**Computed values: band gap, extinction coefficient at 193 nm, density and onset of strong absorption of crystals that contain magnesium**

Below you will find 11 crystals that contain magnesium. Their band gap, extinction coefficient at 193 nm, density and onset of strong absorption were calculated with HSE06, and VASP 6.6.1 was the program used.

| crystal | band gap (eV) | extinction coefficient at 193 nm | density (g/cm³) | onset of absorption above 10 per μm (eV) |
|---|---|---|---|---|
| MgGe2SeS2 (I4/mmm) | 0.87 | 1.804 | 4.36 | 1.542 |
| MgAs4 (P2_1/c) | 0.70 | 2.648 | 4.62 | 2.258 |
| MgPb2SeS2 (I4/mmm) | 1.61 | 1.845 | 6.49 | 2.325 |
| MgAs3P (Pc) | 0.73 | 2.682 | 4.16 | 2.363 |
| MgP4 (P2_1/c) | 1.21 | 2.406 | 2.52 | 2.992 |
| MgGeP2 (I-42d) | 2.13 | 2.400 | 3.01 | 3.070 |
| Mg4ZnHgO6 (P-3m1) | 2.60 | 0.393 | 6.25 | 3.545 |
| Mg3ZnSe4 (P-43m) | 3.20 | 1.601 | 3.70 | 4.287 |
| MgSe (rock salt) | 2.66 | 2.826 | 4.22 | 4.592 |
| MgSe (zinc blende) | 3.61 | 1.688 | 3.27 | 4.831 |
| Mg5HgO6 (P-6m2) | 1.10 | 0.284 | 4.68 | 5.702 |

Next, compare band gap and onset of strong absorption. In this table, a larger band gap usually goes along with a higher onset of strong absorption. Exceptions do occur, such as Mg4ZnHgO6 compared with Mg5HgO6. With 2.60 eV against 1.10 eV, Mg4ZnHgO6 has the larger band gap, but its onset of strong absorption (3.545 eV) is lower than that of Mg5HgO6 (5.702 eV). Looking down the column, Mg5HgO6 has the highest onset of strong absorption in the table (5.702 eV), while MgGe2SeS2 has the lowest (1.542 eV).